This table collects calculated density of states near the Fermi level, surface energy and mean nearest-neighbour distance for 12 films with (001) faces. All values come from PBE calculations carried out in CP2K 2026.2.

```
crystal     crystal structure    film  DOS within 0.2 eV of the Fermi level (states/eV per atom)  surface energy (J/m²)  mean nearest-neighbour distance (Å)
Co2C(001)                Pnnm   7.1 Å                                                      1.550                  2.797                                1.863
Ta(001)                   bcc  16.6 Å                                                      1.134                  2.552                                2.823
VPt2(001)                Immm  16.8 Å                                                      1.052                  2.283                                2.705
TiSe(001)                Pnma   6.2 Å                                                      0.963                  0.782                                2.567
IrO2(001)              rutile   7.9 Å                                                      0.877                  2.525                                1.932
WGe2(001)              I4/mmm   8.2 Å                                                      0.678                  1.410                                2.699
RuO2(001)              rutile   7.7 Å                                                      0.516                  1.708                                1.904
PtSn4(001)               Ccce  13.1 Å                                                      0.490                  0.584                                2.749
TiN(001)            rock salt  10.5 Å                                                      0.431                  1.251                                2.082
LaC2(001)              I4/mmm  13.1 Å                                                      0.322                  0.830                                1.715
PtSi(001)                Pnma  12.0 Å                                                      0.317                  1.529                                2.423
HfC(001)            rock salt  20.7 Å                                                      0.113                  1.901                                2.274
```

Of the crystals listed, Ta(001) has the largest mean nearest-neighbour distance, at 2.823 Å, and LaC2(001) the smallest, at 1.715 Å. The values give no sign of a systematic link between the density of states near the Fermi level and the mean nearest-neighbour distance. LaC2(001) and PtSi(001) have almost the same density of states near the Fermi level (0.322 states/eV per atom and 0.317 states/eV per atom), but their mean nearest-neighbour distances differ clearly: 1.715 Å against 2.423 Å.